# A look at crystals that contain nitrogen through their formation energy, band gap and density

For 10 crystals that contain nitrogen, we calculated the formation energy, band gap and density with PBEsol, using VASP 6.6.1. The results are collected in the table that follows. The mean atomic mass was not computed in the calculations but derived from the formula.

```json
[
  {"crystal": "Sc3NO3", "structure": "R-3m", "mean atomic mass (u)": 28, "formation energy (eV/atom)": -3.0835, "band gap (eV)": 1.83, "density (g/cm³)": 3.782},
  {"crystal": "Zr7C3N4", "structure": "R-3m", "mean atomic mass (u)": 52, "formation energy (eV/atom)": -1.5499, "band gap (eV)": 0.00, "density (g/cm³)": 7.082},
  {"crystal": "Hf2Mo3SiCN3", "structure": "Imm2", "mean atomic mass (u)": 73, "formation energy (eV/atom)": -0.6931, "band gap (eV)": 0.00, "density (g/cm³)": 9.695},
  {"crystal": "YZr2InN4", "structure": "Cmmm", "mean atomic mass (u)": 55, "formation energy (eV/atom)": -1.3186, "band gap (eV)": 0.00, "density (g/cm³)": 7.321},
  {"crystal": "SrSe2C2N2", "structure": "C2/c", "mean atomic mass (u)": 43, "formation energy (eV/atom)": -0.3011, "band gap (eV)": 3.19, "density (g/cm³)": 3.507},
  {"crystal": "Al2Ga3InAs4N2", "structure": "Cm", "mean atomic mass (u)": 59, "formation energy (eV/atom)": -0.3715, "band gap (eV)": 0.72, "density (g/cm³)": 5.201},
  {"crystal": "Ga3In2N5", "structure": "R-3m", "mean atomic mass (u)": 51, "formation energy (eV/atom)": 0.0039, "band gap (eV)": 0.37, "density (g/cm³)": 7.916},
  {"crystal": "ZnCN2", "structure": "I-42d", "mean atomic mass (u)": 26, "formation energy (eV/atom)": -0.1180, "band gap (eV)": 3.47, "density (g/cm³)": 3.356},
  {"crystal": "Hf3InN4", "structure": "Pm-3m", "mean atomic mass (u)": 88, "formation energy (eV/atom)": -1.3102, "band gap (eV)": 0.00, "density (g/cm³)": 12.445},
  {"crystal": "ScAl2InN4", "structure": "I-4", "mean atomic mass (u)": 34, "formation energy (eV/atom)": -1.1499, "band gap (eV)": 2.54, "density (g/cm³)": 4.495}
]
```

As a rule of thumb, the density runs against the band gap here. A crystal whose band gap is larger mostly has a density that is lower. One exception is Ga3In2N5. Its band gap of 0.37 eV is larger than the 0.00 eV of Zr7C3N4, but its density, at 7.916 g/cm³, is higher than that of Zr7C3N4, at 7.082 g/cm³.